### Density of states near the Fermi level and work function for films that contain copper

The table below gives calculated density of states near the Fermi level and work function for 10 films that contain copper, obtained with vdW-DF-C09 as implemented in SIESTA. The crystal structures had been relaxed beforehand with PBEsol, not with the method used for these calculations.

| crystal | crystal structure | film | DOS within 0.2 eV of the Fermi level (states/eV per atom) | work function (eV) |
|---|---|---|---|---|
| Cu3Se2(100) | P-42_1m | 6.2 Å | 0.7 | 5.5 |
| NiCu(10-10) | R-3m | 3.6 Å | 1.5 | 4.9 |
| Ni3CuPd2(100) | – | 13 Å, Cu at the surface | 1.5 | 4.8 |
| ZrCu2P2(0001) | P-3m1 | 18.2 Å | 0.2 | 4.7 |
| Cu2GeTe3(010) | – | 13 Å, Te at the surface | 0.2 | 4.6 |
| Zn2NiCu(110) | Pmmm | 6.3 Å | 0.5 | 4.5 |
| CuAu5Sn6(10-10) | P-3m1 | 3.7 Å | 0.6 | 4.3 |
| CoCu2Ag(11-20) | P-6m2 | 7.8 Å | 0.7 | 4.3 |
| ZrCuSn2(100) | P4/nmm | 6.2 Å | 0.8 | 4.1 |
| Al4CuRu(100) | I422 | 5.9 Å | 0.7 | 4.1 |

The mean density of states near the Fermi level is 1.2 states/eV per atom for the 3 crystals that contain nickel and 0.6 states/eV per atom for those that do not. Across these entries, work function does not follow density of states near the Fermi level in any obvious way.